## Crystals of space group R3: density and mean nearest-neighbour distance

The table lists the calculated density and mean nearest-neighbour distance of 16 crystals of space group R3, obtained with PBEsol in Quantum ESPRESSO. The mean atomic mass is not a calculated result but follows from the chemical formula.

| crystal | mean atomic mass (u) | density (g/cm³) | mean nearest-neighbour distance (Å) |
|---|---|---|---|
| TaWMoN3 | 84 | 13.650 | 2.18 |
| Cd2BiSbO6 | 65 | 7.919 | 2.09 |
| InCuSn2O6 | 51 | 6.882 | 2.04 |
| TaNbAg2O6 | 59 | 8.118 | 2.02 |
| Na2HfMoO6 | 42 | 5.774 | 2.02 |
| Sc2GaInO6 | 37 | 5.448 | 2.02 |
| LiTa2AgO6 | 57 | 8.334 | 2.00 |
| LaSc2AlO6 | 35 | 5.132 | 2.00 |
| Li2NbSbO6 | 32 | 4.792 | 1.98 |
| ZnCdGe2O6 | 42 | 6.537 | 1.93 |
| YAl3O6 | 27 | 4.582 | 1.91 |
| Li2SbAsO6 | 31 | 4.854 | 1.90 |
| Al3InO6 | 29 | 5.117 | 1.90 |
| Li2TaPO6 | 32 | 6.026 | 1.79 |
| V3Al3N8 | 25 | 3.612 | 1.78 |
| Al5BN6 | 19 | 3.305 | 1.76 |

- Crystals with a larger mean nearest-neighbour distance generally have a higher mean atomic mass.
- YAl3O6 departs from this: its mean nearest-neighbour distance is larger than that of Li2TaPO6 (1.91 Å against 1.79 Å), yet its mean atomic mass is lower (27 u against 32 u).
- The mean nearest-neighbour distance ranges from 1.76 Å for Al5BN6 to 2.18 Å for TaWMoN3.